# Crystals of space group P4_2/mcm: density, lattice parameter a and formation energy

We ran SevenNet-l3i5 calculations in SevenNet 0.13.0 for 7 crystals of space group P4_2/mcm and report their density, lattice parameter a and formation energy in the following table. Unlike the other columns, the mean atomic mass is simply worked out from the formula.

```json
[
  {"crystal": "KNbF6", "density (g/cm³)": 2.8, "a (Å)": 5.36, "formation energy (eV/atom)": -3.1455, "mean atomic mass (u)": 31},
  {"crystal": "KSbF6", "density (g/cm³)": 3.2, "a (Å)": 5.31, "formation energy (eV/atom)": -2.6271, "mean atomic mass (u)": 34},
  {"crystal": "KTaF6", "density (g/cm³)": 3.9, "a (Å)": 5.34, "formation energy (eV/atom)": -3.3223, "mean atomic mass (u)": 42},
  {"crystal": "Y2O3", "density (g/cm³)": 4.6, "a (Å)": 5.39, "formation energy (eV/atom)": -3.2163, "mean atomic mass (u)": 45},
  {"crystal": "KBiF6", "density (g/cm³)": 4.0, "a (Å)": 5.48, "formation energy (eV/atom)": -2.2522, "mean atomic mass (u)": 45},
  {"crystal": "LaAl2BiO6", "density (g/cm³)": 7.5, "a (Å)": 5.37, "formation energy (eV/atom)": -2.6779, "mean atomic mass (u)": 50},
  {"crystal": "BaRu2PbO6", "density (g/cm³)": 8.1, "a (Å)": 5.68, "formation energy (eV/atom)": -1.3087, "mean atomic mass (u)": 64}
]
```

The mean atomic mass and the lattice parameter a broadly follow each other in this table: where one is higher, the other is mostly larger. Against the tendency, the lattice parameter a of LaAl2BiO6 is smaller than that of KBiF6 (5.37 Å against 5.48 Å), even though LaAl2BiO6 has the higher mean atomic mass (50 u against 45 u). The largest lattice parameter a belongs to BaRu2PbO6, at 5.68 Å. The smallest belongs to KSbF6, at 5.31 Å.